### Effective electron mass and band gap across a set of crystals that contain fluorine

Here we collect 6 crystals that contain fluorine and list their effective electron mass and band gap. All values were calculated with RPBE+D3, using GPAW 26.7.0. Keep in mind that the structures were not relaxed with the same method: the relaxation was done with PBEsol.

| crystal | electron mass (mₑ) | band gap (eV) |
|---|---|---|
| CsCaF3 (cubic perovskite) | 0.458 | 7.60 |
| CsSrF3 (cubic perovskite) | 0.472 | 6.79 |
| SrPbF4 (R-3m) | 0.622 | 4.74 |
| CsCdF3 (cubic perovskite) | 0.419 | 3.53 |
| KBiF6 (P4_2/mcm) | 1.400 | 3.22 |
| CsPbF3 (cubic perovskite) | 0.425 | 2.78 |

The largest band gap in the table belongs to CsCaF3, at 7.60 eV, and the smallest to CsPbF3, at 2.78 eV. If you look for a link between effective electron mass and band gap in these data, you will not find a clear one.